Worked example: distance to the site's neighbours and change in volume per atom of point defects in crystals that contain nitrogen

We start with a table of 10 point defects in crystals that contain nitrogen. Its columns show the distance to the site's neighbours and change in volume per atom, each calculated with SevenNet at the SevenNet-0 level.

| crystal | crystal structure | defect | mean distance to neighbours (Å) | change in volume (%) |
|---|---|---|---|---|
| Ga3InN4 | P3m1 | 8.33% Mn | 2.0245 | 0.37 |
| ScN | rock salt | Ga-doped, cell of 32 atoms | 2.2396 | -1.01 |
| HfWCN | P3m1 | 25% S | 2.4379 | 5.87 |
| Ge3Sn3N8 | P-6 | Al-doped, cell of 28 atoms | 1.8902 | 0.09 |
| Al3InN4 | Pm-3m | 6.25% C | 2.1432 | 0.86 |
| ZrHfN2 | P-6m2 | 25% C | 2.2905 | 1.91 |
| InN | wurtzite | C-doped, cell of 36 atoms | 2.1864 | 0.70 |
| AlBN2 | P-4m2 | 12.5% O, −1% biaxial strain in the (001) plane | 1.9007 | 0.29 |
| GaAlN2 | P-4m2 | 6.25% Si | 2.3183 | 6.20 |
| Al5GaN6 | P3m1 | Se-doped, cell of 48 atoms | 2.3085 | 3.32 |

The largest distance to the site's neighbours in this table is that of HfWCN with 25% S, 2.4379 Å, while the smallest is that of Al-doped Ge3Sn3N8, 1.8902 Å. As a rule, crystals with a larger distance to the site's neighbours also have a larger change in volume per atom, though there are exceptions. Compare Ga-doped ScN with Ga3InN4 with 8.33% Mn. Although Ga-doped ScN has the larger distance to the site's neighbours of the two (2.2396 Å and 2.0245 Å), its change in volume per atom of -1.01 % is smaller than the 0.37 % of Ga3InN4 with 8.33% Mn.